Work function and density of states near the Fermi level for a set of films with (001) faces

Here you will find 7 films with (001) faces, each with its work function and density of states near the Fermi level. None of these values are measured. They come from LDA calculations run in SIESTA 5.4.2. The structures used here are not relaxed with the same method. They were relaxed earlier with PBE.

\begin{tabular}{lrrrr}
\hline
crystal & crystal structure & film & work function (eV) & DOS within 0.2 eV of the Fermi level (states/eV per atom) \\
\hline
ZrSi2(001) & Cmcm & 9.2 Å & 4.3 & 0.4 \\
NiSi(001) & Pnma & 11.2 Å & 4.5 & 0.4 \\
TiSe(001) & Pnma & 15.7 Å & 4.1 & 0.9 \\
Fe(001) & bcc & 5.7 Å & 3.9 & 1.5 \\
TiB(001) & Pnma & 4.6 Å & 3.6 & 1.1 \\
NiBi2(001) & C2/m & 5.5 Å & 4.2 & 0.5 \\
Zr2HfN3(001) & I4/mmm & 6.9 Å & 2.2 & 0.3 \\
\hline
\end{tabular}

Knowing the work function of a crystal in this table tells you little about its density of states near the Fermi level.